# Crystals that contain arsenic: volume per atom and formation energy

The following table contains the volume per atom and formation energy of 10 crystals that contain arsenic. None of the values are measured. They were obtained from calculations with PBEsol in VASP.

```json
[
  {"crystal": "Sr2TlAsCl2", "structure": "P-6m2", "volume per atom (Å³)": 31.1, "formation energy (eV/atom)": -1.37},
  {"crystal": "Ga4InAs2N3", "structure": "R3m", "volume per atom (Å³)": 16.4, "formation energy (eV/atom)": -0.12},
  {"crystal": "Fe2SbAsS2", "structure": "P-1", "volume per atom (Å³)": 15.0, "formation energy (eV/atom)": -0.53},
  {"crystal": "Cd6As3P", "structure": "R-3m", "volume per atom (Å³)": 24.9, "formation energy (eV/atom)": 0.13},
  {"crystal": "Al2Ga4SbAs5", "structure": "Cm", "volume per atom (Å³)": 23.7, "formation energy (eV/atom)": -0.29},
  {"crystal": "Zn3Ag3AsP2", "structure": "P-6", "volume per atom (Å³)": 16.7, "formation energy (eV/atom)": 0.16},
  {"crystal": "Ga3SbAs2", "structure": "Cm", "volume per atom (Å³)": 24.5, "formation energy (eV/atom)": -0.23},
  {"crystal": "Ga8AsP7", "structure": "R3", "volume per atom (Å³)": 18.6, "formation energy (eV/atom)": -0.25},
  {"crystal": "Pb5As3H", "structure": "P6_3/mcm", "volume per atom (Å³)": 23.7, "formation energy (eV/atom)": 0.11},
  {"crystal": "Sr2AgPtAs2", "structure": "P-6m2", "volume per atom (Å³)": 23.7, "formation energy (eV/atom)": -0.89}
]
```

In this table, the volume per atom and the formation energy show no clear relation to each other. Among the crystals in the table, Zn3Ag3AsP2 has the highest formation energy, at 0.16 eV/atom, and Sr2TlAsCl2 the lowest, at -1.37 eV/atom.

Whether all of these crystals can be prepared is not something calculations of this kind can show. Some of them have so far been described only in theory.